The table lists 16 crystals with the rock-salt structure. For each, the lattice parameter a and density come from PBEsol+D3 calculations run in GPAW.

```
crystal  a (Å)  density (g/cm³)
TiC       4.27             5.09
ZrS       5.13             6.06
LiH       3.92             0.88
CsH       6.17             3.79
CoO       4.25             6.48
HfN       4.48            14.23
PbTe      6.38             8.55
SnTe      6.23             6.76
HfC       4.59            13.05
AgCl      5.39             6.07
TaN       4.35            15.73
CaO       4.75             3.48
ZrC       4.64             6.86
LiF       3.93             2.84
MgS       5.16             2.73
NiO       4.13             7.05
```

Sorting by lattice parameter a does not sort the density in any recognizable way. Of the crystals in the table, PbTe has the largest lattice parameter a, 6.38 Å, and LiH the smallest lattice parameter a, 3.92 Å.